For 16 crystals of two elements, the minimum direct gaps given in the table were obtained from HSE06@PBE calculations performed with GPAW. All calculations were carried out on structures that had been relaxed beforehand using PBEsol. The mean atomic mass is not a calculated result but follows directly from the chemical formula.

```
crystal     structure  mean atomic mass (u)  minimum direct gap (eV)
NaF          P6_3/mmc                 20.99                     7.77
P2O5             Fdd2                 20.28                     7.60
Al2O3          P3_121                 20.39                     5.38
AlCl2            Pnna                 32.63                     4.33
LiH         rock salt                  3.97                     3.97
BeTe         wurtzite                 68.31                     3.56
Na2S     antifluorite                 26.01                     3.50
SiSe2              C2                 62.01                     2.52
SiSe2          P3_121                 62.01                     2.48
Si3Ge             R3m                 39.22                     1.77
In2S3            R-3c                 65.16                     1.70
Cs3Bi           Fm-3m                151.93                     1.46
OsSe2            Pnnm                116.06                     1.12
SiGe2            C2/m                 57.78                     0.88
Al6S7          P2_1/m                 29.72                     0.65
K3Bi         P6_3/mmc                 81.57                     0.61
```

Of all entries, NaF shows the largest minimum direct gap, 7.77 eV, and K3Bi the smallest, 0.61 eV. In general, a larger minimum direct gap goes along with a lower mean atomic mass in this set. This trend does not hold for every pair, however. Of BeTe and Al6S7, BeTe has the larger minimum direct gap (3.56 eV against 0.65 eV), yet its mean atomic mass (68.31 u) is higher than that of Al6S7 (29.72 u).